### Table of band gaps for crystals of space group Imm2

This section reports the band gaps of 10 crystals of space group Imm2. The values were calculated with VASP, using PBE. All structures were relaxed beforehand with LDA, and these geometries were kept for the present calculations. Unlike the other columns, the mean atomic mass is obtained directly from the composition.

```
crystal     band gap (eV)  mean atomic mass (u)
Ti3GeO8              1.90                 28.69
Si3Ge3N8             2.34                 29.59
TiGe3O8              1.87                 32.81
Si4GeC               0.00                 32.83
Ga2S3                1.49                 47.13
BaSrRu2O6            0.00                 52.31
Sc2GeTeS3            0.00                 55.19
NbMoAs2              0.00                 84.67
Li2Bi2Se3S           0.50                 87.60
ZnHg4Te5             0.00                150.57
```

When the crystals are compared in pairs, the one with the higher mean atomic mass usually has the smaller band gap. This does not hold for Li2Bi2Se3S compared with Si4GeC. With a higher mean atomic mass, 87.60 u versus 32.83 u, Li2Bi2Se3S nonetheless has a larger band gap, 0.50 eV versus 0.00 eV. A comparison of TiGe3O8 and Si4GeC shows that a similar mean atomic mass (32.81 u, 32.83 u) does not imply a similar band gap (1.87 eV, 0.00 eV). Measured band gaps are usually larger than those calculated with PBE.